**Elastic constant C33 and formation energy across crystals that contain tellurium**

Below are elastic constant C33 and formation energy of 14 crystals that contain tellurium. None of the values is measured. They were computed in UPET with PET-OMat-S+D3(BJ). Mean atomic mass is derived from the formula. It is not an output of the calculations.

| crystal | structure | mean atomic mass (u) | C33 (GPa) | formation energy (eV/atom) |
|---|---|---|---|---|
| Cu2HgGeTe4 | I-42m | 114 | 62.2 | -0.05 |
| Al5Ga3Te2Se3S3 | P3m1 | 58 | 38.0 | -0.56 |
| Bi3Te2Se | P-3m1 | 160 | 48.6 | -0.22 |
| Zn3TeSe2 | I-4m2 | 80 | 74.7 | -0.55 |
| MgZn2Cd2Te5 | R3m | 102 | 74.3 | -0.44 |
| Hg5TeSe2S2 | R3m | 135 | 78.9 | -0.14 |
| ZnBeTeSe | P3m1 | 70 | 136.9 | -0.50 |
| MoTeSe | P-6m2 | 101 | 74.5 | -0.46 |
| BiAsTe2Se | R3m | 124 | 52.6 | -0.16 |
| MgMnTe2 | P3m1 | 84 | 57.5 | -0.43 |
| WMoTe4 | P-6m2 | 132 | 69.7 | -0.18 |
| In2GeTe | I-42d | 107 | 59.1 | -0.10 |
| Ga2TeS | R3m | 75 | 36.1 | -0.45 |
| ZnCdHgTe3 | P3m1 | 127 | 74.9 | -0.26 |

No clear trend links the elastic constant C33 to the mean atomic mass here. A mean elastic constant C33 of 90.2 GPa holds for the 4 crystals that contain zinc. The remaining ones average 57.7 GPa.